## Band gap, volume per atom and formation energy of crystals that contain barium

This table reports calculated band gap, volume per atom and formation energy for 8 crystals that contain barium. The calculations used SCAN+rVV10 in VASP.

```
crystal,structure,band gap (eV),volume per atom (Å³),formation energy (eV/atom)
BaPt,NiAs type,0.0,29.470,-0.93
BaCN2,R-3m,3.0,20.130,-1.00
Ba4CdO5,I4/m,2.6,19.243,-2.51
Ba4PbO5,I4/m,2.5,20.222,-2.54
Ba4MgO5,I4/m,2.6,18.443,-2.73
Ba4CaO5,I4/m,2.5,19.495,-2.92
Ba2LaSbO6,Fm-3m,4.9,16.073,-2.99
Ba2YSbO6,Fm-3m,4.7,14.847,-3.08
```

In most cases, the formation energy is higher where the volume per atom is larger. Ba4PbO5 and BaCN2 run counter to this trend. The volume per atom is 20.222 Å³ for Ba4PbO5 and 20.130 Å³ for BaCN2, whereas the formation energy is −2.54 eV/atom and −1.00 eV/atom, so that the formation energy of Ba4PbO5 is lower despite its larger volume per atom. Although the volume per atom of BaCN2 (20.130 Å³) is close to that of Ba4PbO5 (20.222 Å³), the formation energy is −1.00 eV/atom for BaCN2 and −2.54 eV/atom for Ba4PbO5. The lowest formation energy in the table is that of Ba2YSbO6 (−3.08 eV/atom), and the highest formation energy is that of BaPt (−0.93 eV/atom).